Calculated band gaps of crystals that contain tin

Calculated with LDA in Elk 10.4.9, the band gaps of 9 crystals that contain tin are summarized in the following table. The crystal structures used here had previously been relaxed with r2SCAN+D3(BJ). Mean atomic masses were taken from the formulas and are not results of the calculations.

```
crystal,band gap (eV),mean atomic mass (u)
TaMoSn2S8 (Pmm2),0.0,64.2
TiSn3Se7S (Pm),0.0,82.4
TaSnS4 (P-6m2),0.0,71.3
SnS2 (P6_3/mmc),0.0,60.9
ZrSnSe2S2 (P3m1),0.4,72.0
SnSeS (P6_3mc),0.6,76.6
PtSnS4 (P3m1),0.7,73.7
SnSe2 (Ibam),1.1,92.2
SnCl4 (P-43m),2.6,52.1
```

No clear relation between mean atomic mass and band gap is apparent in this table.